This data set holds 8 films that contain sulfur with their ionisation energy and mean nearest-neighbour distance, all calculated with PBEsol using the unnamed plane-wave code.

```
crystal,crystal structure,film,ionisation energy (eV),mean nearest-neighbour distance (Å)
Hf3As2S3(10-10),P-62m,6.2 Å,3.673,2.42
TiCdCu2S4(100),I-42m,5.4 Å,5.991,2.21
CdHgS2(100),Pna2_1,14.3 Å,5.706,2.48
Ga4CdBi4S(010),R3m,4.4 Å,4.562,2.59
Sn3TeSe3S2(110),–,"8 Å, Te at the surface",5.386,2.59
WPbS4(001),I4_1/a,3.9 Å,5.962,2.31
ZnBeS2(11-20),R3m,9.0 Å,6.188,2.12
ZnHgSeS(11-20),P3m1,4.0 Å,5.858,2.35
```

In most pairs of crystals, the one with the larger mean nearest-neighbour distance had the lower ionisation energy. Not every pair followed it. Sn3TeSe3S2(110) had a larger mean nearest-neighbour distance than Hf3As2S3(10-10) (2.59 Å against 2.42 Å), but an ionisation energy of 5.386 eV, which was higher than the 3.673 eV of Hf3As2S3(10-10). The ionisation energy was highest for ZnBeS2(11-20) and lowest for Hf3As2S3(10-10), with values of 6.188 eV and 3.673 eV.